Listed below are the work function and mean nearest-neighbour distance of 7 films with (0001) faces. All values were calculated with LDA in SIESTA 5.4.2.

```
crystal,crystal structure,film,work function (eV),mean nearest-neighbour distance (Å)
Tl(0001),–,"14 Å, Tl at the surface",3.687,3.27
Ag3Au(0001),–,"10 Å, Ag at the surface",4.958,2.83
Mg3Ag3Au2(0001),–,"10 Å, Mg at the surface",3.990,2.81
Cu3Ag3Au2(0001),–,"10 Å, Cu at the surface",4.966,2.62
Rh(0001),hcp,4.3 Å,5.428,2.59
ReTc(0001),–,"9 Å, Re at the surface",5.005,2.59
Rh2O3(0001),R-3c,4.7 Å,5.452,1.93
```

As a tendency, a smaller mean nearest-neighbour distance is found together with a larger work function. One exception is Ag3Au(0001), whose work function (4.958 eV) is larger than that of Mg3Ag3Au2(0001) (3.990 eV) while its mean nearest-neighbour distance (2.83 Å) is larger than that of Mg3Ag3Au2(0001) (2.81 Å). In the table, the largest work function belongs to Rh2O3(0001) (5.452 eV) and the smallest work function to Tl(0001) (3.687 eV).